### Films that contain sulfur: work function, surface energy and mean nearest-neighbour distance

For 9 films that contain sulfur, the work function, surface energy and mean nearest-neighbour distance were calculated with PBEsol, using VASP. The results are given in the following table.

```
crystal,crystal structure,film,work function (eV),surface energy (J/m²),mean nearest-neighbour distance (Å)
Bi3Se2S(11-20),P-3m1,4.5 Å,3.6,0.31,2.6309
LuS(001),rock salt,21.2 Å,2.5,0.70,2.6115
BaNiS2(100),P4/nmm,6.5 Å,4.0,0.74,2.4273
NiSbS(001),P2_13,11.7 Å,4.7,0.64,2.3522
Ru2SnSeS2(010),Pc,6.0 Å,4.5,1.16,2.3145
NiS(10-10),NiAs type,8.8 Å,5.4,0.64,2.3007
PdSeS(010),Pca2_1,5.7 Å,4.8,0.88,2.2411
CoNiS2(10-10),P-3m1,5.8 Å,5.4,0.56,2.2253
IrCS4(010),P2_1/c,5.7 Å,4.7,0.59,1.8564
```

Averaged over the 4 crystals that contain nickel, the work function was 4.9 eV, compared with 4.0 eV for the remaining crystals. Crystals with a larger work function generally had a smaller mean nearest-neighbour distance. A comparison of NiS(10-10) and IrCS4(010) gave a contrary result: NiS(10-10) had a larger work function (5.4 eV, against 4.7 eV for IrCS4(010)), but its mean nearest-neighbour distance was larger (2.3007 Å, against 1.8564 Å).